For 10 crystals that contain tin, band gaps were computed with r2SCAN, using VASP, and are collected below. Structures were relaxed beforehand with PBEsol. Unlike the other columns, the mean atomic mass was not obtained from the calculations. It follows from the formula.

| crystal | structure | mean atomic mass (u) | band gap (eV) |
|---|---|---|---|
| SnO2 | C2/c | 50.24 | 1.181 |
| BaZrSnPbO6 | Pmmm | 65.05 | 3.853 |
| BaSnTeO2 | P4/mmm | 83.13 | 0.000 |
| Ca2HfSnO6 | Pmm2 | 47.34 | 3.951 |
| Si3SnO8 | P3 | 27.58 | 4.082 |
| La3Rh3SnSb2 | Amm2 | 120.85 | 0.000 |
| CuRh2Sn | Heusler | 97.02 | 0.000 |
| Ba2TiSnSe6 | P4/mmm | 91.51 | 0.000 |
| SiSn3O8 | Immm | 42.68 | 2.118 |
| WSnS5 | I4mm | 66.12 | 0.000 |

There is a general tendency for a larger band gap to come with a lower mean atomic mass. An exception is BaZrSnPbO6 against SnO2. Its band gap is larger (3.853 eV against 1.181 eV), yet its mean atomic mass is higher (65.05 u against 50.24 u). The 6 crystals that contain oxygen have a mean band gap of 2.531 eV, against 0.000 eV for the rest.